Formation energy and volume per atom of crystals that contain strontium

Table 1 lists the formation energy and volume per atom of 12 crystals that contain strontium, calculated at the rSCAN level with GPAW.

```
crystal	formation energy (eV/atom)	volume per atom (Å³)
SrRhAs (P6_3/mmc)	-0.91	23.237
SrPdAs (P6_3/mmc)	-1.06	23.789
SrPtAs (P6_3/mmc)	-1.13	23.793
SrAl2B2O7 (R32)	-3.06	13.957
SrAl2B2Se7 (R32)	-0.75	31.249
SrTiAl2O6 (R32)	-3.06	10.094
SrZrAl2O6 (I-42m)	-3.30	10.139
SrTiO3 (cubic perovskite)	-3.44	11.933
SrAg2Te2 (P-3m1)	-0.85	29.443
SrMg3 (Fm-3m)	-0.02	28.480
SrAl2B2S7 (R32)	-1.07	26.718
SrAg2S2 (P-3m1)	-1.06	22.319
```

SrAl2B2Se7 shows the largest volume per atom in the set, 31.249 Å³, and SrTiAl2O6 the smallest, 10.094 Å³. There is a clear tendency for the formation energy to be higher in crystals whose volume per atom is larger. One departure from this trend involves SrAl2B2S7 and SrRhAs: although the volume per atom of SrAl2B2S7 is larger (26.718 Å³ versus 23.237 Å³), its formation energy, −1.07 eV/atom, is lower than that of SrRhAs, −0.91 eV/atom. The 4 crystals that contain oxygen have a mean volume per atom of 11.531 Å³, compared with 26.128 Å³ for the rest.